Point defects in crystals that contain thorium: distance to the site's neighbours and density of states near the Fermi level

The table below holds 12 point defects in crystals that contain thorium. Its columns give the distance to the site's neighbours and density of states near the Fermi level. The values come from calculations with r2SCAN in the unnamed code.

| crystal | crystal structure | defect | mean distance to neighbours (Å) | DOS within 0.4 eV of the Fermi level (states/eV per atom) |
|---|---|---|---|---|
| Th3Tl5 | Cmcm | Au-doped, cell of 32 atoms | 3.25 | 0.56 |
| ThSi | Pnma | La-doped, cell of 32 atoms | 3.15 | 0.67 |
| ThOs2B2 | Fddd | Ba-doped, cell of 30 atoms | 3.08 | 0.30 |
| ThAl2 | cubic Laves | Zn-doped, cell of 24 atoms | 2.82 | 0.76 |
| ThRu2Ge2 | I4/mmm | Bi-doped, cell of 25 atoms | 2.67 | 0.43 |
| ThAl2Au2 | P4/nmm | Cd-doped, cell of 30 atoms | 2.67 | 0.36 |
| ThCu2 | P6/mmm | 4.17% Co | 2.55 | 0.67 |
| ThOs2Si2 | I4/mmm | Au-doped, cell of 25 atoms | 2.54 | 0.39 |
| ThIr3B2 | P6/mmm | Fe-doped, cell of 36 atoms | 2.18 | 0.39 |
| ThAl4C4 | I4/m | Zn-doped, cell of 27 atoms | 2.13 | 0.25 |
| ThTiB4 | Cmmm | 3.12% C | 1.88 | 0.26 |
| ThB2C | R-3m | O-doped, cell of 24 atoms | 1.47 | 0.26 |

Crystals with a higher density of states near the Fermi level mostly have a larger distance to the site's neighbours as well. This is a tendency, not a strict rule. One exception is ThCu2 with 4.17% Co against Ba-doped ThOs2B2. ThCu2 with 4.17% Co has the higher density of states near the Fermi level (0.67 states/eV per atom against 0.30 states/eV per atom). Yet its distance to the site's neighbours is smaller: 2.55 Å against 3.08 Å. The distance to the site's neighbours is largest for Au-doped Th3Tl5 (3.25 Å). It is smallest for O-doped ThB2C (1.47 Å).